**Table of net spin moment per atom and density of states near the Fermi level for films with (0001) faces**

This log entry collects the net spin moment per atom and density of states near the Fermi level of 8 films with (0001) faces, calculated at the PBEsol level in SIESTA. Structures were relaxed beforehand with PBE.

| crystal | crystal structure | film | net moment per atom (μB) | DOS within 0.2 eV of the Fermi level (states/eV per atom) |
|---|---|---|---|---|
| Fe3Ni2(0001) | – | 8 Å, Fe at the surface | 2.009 | 1.391 |
| Co(0001) | hcp | 6.0 Å | 1.710 | 1.208 |
| Fe2Ni2W(0001) | – | 8 Å, W at the surface | 0.833 | 1.163 |
| VSi2(0001) | P6_422 | 10.6 Å | 0.187 | 0.637 |
| FeCo2(0001) | CdI2 type | 18.5 Å | 1.981 | 1.200 |
| Fe3Re(0001) | P6_3/mmc | 8.1 Å | 0.502 | 1.179 |
| Fe2O3(0001) | R-3c | 8.9 Å | 1.198 | 0.833 |
| Fe2Ni2Ru(0001) | – | 8 Å, Ru at the surface | 1.795 | 1.107 |

Looking down the net spin moment per atom column, the values run from 0.187 μB for VSi2(0001) to 2.009 μB for Fe3Ni2(0001). On the whole, net spin moment per atom and density of states near the Fermi level rise together. Where the net spin moment per atom is larger, the density of states near the Fermi level is mostly higher too. Compared with Fe3Re(0001), Fe2O3(0001) has a larger net spin moment per atom, 1.198 μB against 0.502 μB, and nevertheless a lower density of states near the Fermi level, 0.833 states/eV per atom against 1.179 states/eV per atom.